Using VASP 6.6.1 and PBE, we obtained the minimum direct gaps of 17 crystals that contain zirconium, listed in the table that follows. The geometries used throughout were relaxed beforehand with PBEsol, a different method from the one used for the properties. Unlike the calculated values, the mean atomic mass comes from the formula rather than from the calculations. It should be kept in mind that calculations like these do not show whether each of these crystals can be made, and some have so far existed only on paper.

\begin{tabular}{lrrr}
\hline
crystal & structure & minimum direct gap (eV) & mean atomic mass (u) \\
\hline
ZrSiO4 & P6\_3mc & 4.9 & 30.6 \\
ZrHfO4 & C2/m & 4.4 & 55.6 \\
ZrHf2SiO8 & I-4m2 & 4.3 & 50.4 \\
Zr3HfO8 & Amm2 & 4.3 & 48.3 \\
ZrO2 & I4\_1/amd & 4.2 & 41.1 \\
BaSrZrSnO6 & P4\_2/m & 4.1 & 53.1 \\
Zr2HfSnO8 & I-4 & 3.9 & 50.6 \\
Sr2ZrHfO6 & P4/mmm & 3.8 & 54.1 \\
SrCaZr2O6 & P4/mmm & 3.7 & 40.6 \\
ZrHf2TiO8 & I-4 & 3.5 & 52.0 \\
BaSrZrHfO6 & F-43m & 3.5 & 59.1 \\
Ca2ZrSnO6 & P4/mmm & 3.2 & 38.6 \\
BaZr2SnO6 & P4/mmm & 3.1 & 53.4 \\
Zr2HfTiO8 & C222 & 3.0 & 44.7 \\
Sr2ZrTiO6 & Pmm2 & 2.9 & 41.0 \\
ZrTiO4 & P-4m2 & 2.5 & 33.8 \\
ZrHf2TiO8 & Pmm2 & 2.4 & 52.0 \\
\hline
\end{tabular}

ZrSiO4 has the largest minimum direct gap in the table, at 4.9 eV, and ZrHf2TiO8 (Pmm2) has the smallest minimum direct gap, at 2.4 eV. The mean atomic mass and the minimum direct gap vary largely independently of each other across the table. Averaged over the 5 crystals that contain titanium, the minimum direct gap is 2.9 eV. For the remaining crystals it is 4.0 eV.